# Values of elastic constant C44, minimum direct gap, elastic constant C12 and maximum zone-centre phonon frequency without LO shift in crystals of three elements

Calculated elastic constant C44, minimum direct gap, elastic constant C12 and maximum zone-centre phonon frequency without LO shift (method LDA, code VASP) are tabulated for 9 crystals of three elements.

\begin{tabular}{lrrrrr}
\hline
crystal & structure & C44 (GPa) & minimum direct gap (eV) & C12 (GPa) & max. phonon at Γ, no LO shift (cm⁻¹) \\
\hline
YAl3O6 & R3 & 107 & 5.154 & 169.66 & 765.2 \\
HfSiO4 & I-4m2 & 54 & 4.012 & 130.61 & 822.0 \\
InB3N4 & P-43m & 172 & 3.413 & 199.01 & 1013.4 \\
BaZrO3 & cubic perovskite & 89 & 3.304 & 87.73 & 523.5 \\
BeGeN2 & I-42d & 200 & 3.130 & 151.94 & 781.4 \\
NaYS2 & R-3m & 31 & 2.861 & 31.60 & 277.8 \\
Tl2TeCl6 & Fm-3m & 11 & 2.413 & 22.36 & 310.6 \\
AgBiF4 & R-3m & 17 & 2.155 & 79.85 & 419.5 \\
Na2Mg3Te4 & P-43m & 9 & 2.102 & 23.57 & 282.3 \\
\hline
\end{tabular}

The elastic constant C12 follows the maximum zone-centre phonon frequency without LO shift in most cases: a higher maximum zone-centre phonon frequency without LO shift, a higher elastic constant C12. Compare HfSiO4 and YAl3O6: maximum zone-centre phonon frequency without LO shift 822.0 cm⁻¹ and 765.2 cm⁻¹, elastic constant C12 130.61 GPa and 169.66 GPa. Despite the higher maximum zone-centre phonon frequency without LO shift, HfSiO4 has the lower elastic constant C12.